Table: mean nearest-neighbour distance, minimum optical phonon frequency and maximum zone-centre phonon frequency without LO shift, crystals of space group Pmm2

Table of mean nearest-neighbour distance, minimum optical phonon frequency and maximum zone-centre phonon frequency without LO shift, calculated with PET-OMat-S in UPET, covering 13 crystals of space group Pmm2. The mean atomic mass is not a calculated result but follows from the formula.

| crystal | mean atomic mass (u) | mean nearest-neighbour distance (Å) | min. optical phonon at Γ (cm⁻¹) | max. phonon at Γ, no LO shift (cm⁻¹) |
|---|---|---|---|---|
| Au5PdSn2 | 166.1 | 2.884 | 15.9 | 126 |
| ZrHf2TiSi4 | 76.1 | 2.675 | -89.4 | 359 |
| InSbAsP | 85.6 | 2.672 | 54.5 | 239 |
| Zr2TiNbSi4 | 54.4 | 2.643 | 30.8 | 369 |
| Fe2CoPt2Ru3 | 108.0 | 2.603 | 94.0 | 220 |
| Ti5Ta3Si8 | 62.9 | 2.597 | 47.3 | 404 |
| NbPtIrW5 | 174.9 | 2.590 | 75.1 | 310 |
| ZrTiV2Si4 | 44.2 | 2.535 | 74.4 | 404 |
| GaSbAsP | 74.3 | 2.514 | 63.4 | 290 |
| Cu3SbP | 68.7 | 2.402 | 64.8 | 340 |
| TiSiSnC | 51.7 | 2.147 | 30.6 | 797 |
| TiV2WN4 | 48.7 | 2.106 | 217.9 | 700 |
| NbFePb2O6 | 65.9 | 2.015 | 35.4 | 777 |

Where the mean nearest-neighbour distance is larger, the maximum zone-centre phonon frequency without LO shift tends to be lower. Compare Zr2TiNbSi4 with GaSbAsP: Zr2TiNbSi4 has the larger mean nearest-neighbour distance (2.643 Å against 2.514 Å) but the higher maximum zone-centre phonon frequency without LO shift (369 cm⁻¹ against 290 cm⁻¹). A further case: mean nearest-neighbour distance is 2.597 Å for Ti5Ta3Si8 and 2.402 Å for Cu3SbP, so Ti5Ta3Si8 has the larger mean nearest-neighbour distance. Even so, the maximum zone-centre phonon frequency without LO shift of Ti5Ta3Si8 (404 cm⁻¹) is higher than that of Cu3SbP (340 cm⁻¹). Range of mean nearest-neighbour distance: from 2.015 Å for NbFePb2O6 up to 2.884 Å for Au5PdSn2.

Where the table shows a negative frequency, read it as imaginary. It indicates that the structure is unstable in this form.